# Record of lattice parameter a and formation energy for crystals of space group P4/mcc

This entry records the lattice parameter a and formation energy of 6 crystals of space group P4/mcc. The values came from LDA calculations run in SIESTA. The mean atomic mass in the table was not calculated in these runs. It follows from the formula.

\begin{tabular}{lrrr}
\hline
crystal & mean atomic mass (u) & a (Å) & formation energy (eV/atom) \\
\hline
TaTe4 & 138 & 6.480 & -0.240 \\
NbTe4 & 121 & 6.470 & -0.336 \\
Sr2NbRuO6 & 47 & 5.537 & -2.939 \\
Sr2ZrRuO6 & 46 & 5.593 & -3.115 \\
Sr2HfRuO6 & 55 & 5.584 & -3.162 \\
Sr2ZrHfO6 & 54 & 5.665 & -3.924 \\
\hline
\end{tabular}

The lattice parameter a was largest for TaTe4 (6.480 Å) and smallest for Sr2NbRuO6 (5.537 Å). Crystals with a higher mean atomic mass mostly had a larger lattice parameter a as well. Against this tendency, the lattice parameter a of Sr2NbRuO6 (5.537 Å) was smaller than that of Sr2ZrRuO6 (5.593 Å), even though Sr2NbRuO6 had the higher mean atomic mass (47 u against 46 u). Mean lattice parameter a: 5.571 Å for the 3 crystals that contain ruthenium, 6.205 Å for the others.